Computed gap between filled and empty levels and maximum atomic spin moment for point defects in crystals that contain zinc

We calculate the gap between filled and empty levels and maximum atomic spin moment of 10 point defects in crystals that contain zinc with r2SCAN+rVV10, using the unnamed plane-wave code, and collect the results in the table below. Before these calculations, the crystal structures are relaxed with r2SCAN.

| crystal | crystal structure | defect | gap between filled and empty levels (eV) | max. spin moment of an atom (μB) |
|---|---|---|---|---|
| ZnWO4 | P2/c | Cl-doped, cell of 24 atoms | 0.755 | 0.33 |
| ZnSe | zinc blende | middle pair of Fe dopants, cell of 54 atoms | 0.631 | 3.44 |
| ZnCu2GeS4 | I-42m | 3.12% Cl | 0.336 | 0.20 |
| Cu2ZnSnSe4 | I-4 | 12.5% Cr | 0.124 | 2.93 |
| MgZnCd2TeS3 | Pm | Tl-doped, cell of 32 atoms | 0.038 | 0.16 |
| ScZn3GaO6 | R3m | Zn vacancy (site 3 of 3), cell of 32 atoms | 0.000 | 0.44 |
| Mg2ZnO3 | P2/m | Li-doped, cell of 48 atoms | 0.000 | 0.09 |
| Zn2SiGeAs4 | I-4 | Fe-doped, cell of 32 atoms | 0.000 | 3.31 |
| Cu2ZnSnS4 | I-42m | Nb-doped, cell of 32 atoms | 0.000 | 0.64 |
| ZnAl3GaCdO8 | R3m | Al vacancy, cell of 27 atoms | 0.000 | 0.54 |

We find no clear connection between the maximum atomic spin moment and the gap between filled and empty levels of these crystals.